Here we collect 8 crystals that contain iron. For each one the table gives the density of states near the Fermi level and net spin moment per atom, calculated with LDA using PySCF. All structures used here were first relaxed with r2SCAN.

```
crystal    structure  DOS within 0.2 eV of the Fermi level (states/eV per atom)  net moment per atom (μB)
Sr2ZrFeO6      Fm-3m                                                      0.360                     0.200
Fe2CoSi        F-43m                                                      0.460                     1.234
Fe2CoGe        F-43m                                                      0.636                     1.312
Fe2CoPb        F-43m                                                      0.905                     1.571
Sr2FeSnO6      Fm-3m                                                      0.206                     0.400
Fe2CoSn        F-43m                                                      0.809                     1.462
Sr2HfFeO6      Fm-3m                                                      0.374                     0.200
GaFe2Co        F-43m                                                      0.878                     1.422
```

If you compare pairs of crystals, the one with the higher density of states near the Fermi level mostly also has the larger net spin moment per atom. An example that breaks the pattern: Sr2HfFeO6 (density of states near the Fermi level 0.374 states/eV per atom, net spin moment per atom 0.200 μB) and Sr2FeSnO6 (density of states near the Fermi level 0.206 states/eV per atom, net spin moment per atom 0.400 μB). Although the density of states near the Fermi level of Sr2HfFeO6 is higher, its net spin moment per atom is smaller. Averaged over the 3 crystals that contain oxygen, the net spin moment per atom is 0.267 μB, compared with 1.400 μB for the rest. Replacing one element by the next heavier member of its group raises the net spin moment per atom at each step: Fe2CoSi 1.234 μB, Fe2CoGe 1.312 μB, Fe2CoSn 1.462 μB, Fe2CoPb 1.571 μB.